For 11 crystals of four elements, the maximum atomic spin moment, volume per atom and formation energy were calculated with PBEsol. The calculations were done in the unnamed code. The table shows the results. The mean atomic mass is not a calculated result. It follows directly from the chemical formula.

| crystal | structure | max. spin moment of an atom (μB) | volume per atom (Å³) | formation energy (eV/atom) | mean atomic mass (u) |
|---|---|---|---|---|---|
| CoNiPd2Pt2 | P2_1/m | 2.1 | 13.5 | -0.05 | 120.1 |
| Fe3Ni5Pt3Ir | Pmmm | 3.0 | 12.3 | -0.06 | 103.2 |
| Co3Ni4Pd8Pt | R3m | 2.0 | 13.0 | 0.06 | 91.1 |
| MnInNiRh | Pmmm | 3.8 | 14.2 | -0.14 | 82.8 |
| LaGdCuO4 | Cmcm | 6.8 | 13.3 | -2.69 | 60.5 |
| FeCo3Ni3Ge | P4mm | 2.5 | 10.7 | -0.12 | 60.2 |
| Cr4InAuS8 | F-43m | 2.6 | 18.3 | -0.64 | 55.4 |
| Mn2CoNiP2 | P2_1/m | 2.4 | 10.9 | -0.68 | 48.2 |
| Rb4FeAgF8 | C2/m | 3.7 | 18.3 | -2.32 | 47.0 |
| ZrTi5CrN7 | I4mm | 1.9 | 9.6 | -1.68 | 34.3 |
| Mg2MnZnO4 | P4mm | 3.9 | 9.8 | -2.00 | 29.1 |

Most crystals with a higher formation energy also show a higher mean atomic mass. This does not have to hold for every pair. One exception can be seen when Mn2CoNiP2 is compared with LaGdCuO4. Mn2CoNiP2 has the higher formation energy, -0.68 eV/atom against -2.69 eV/atom. But its mean atomic mass is lower, 48.2 u against 60.5 u.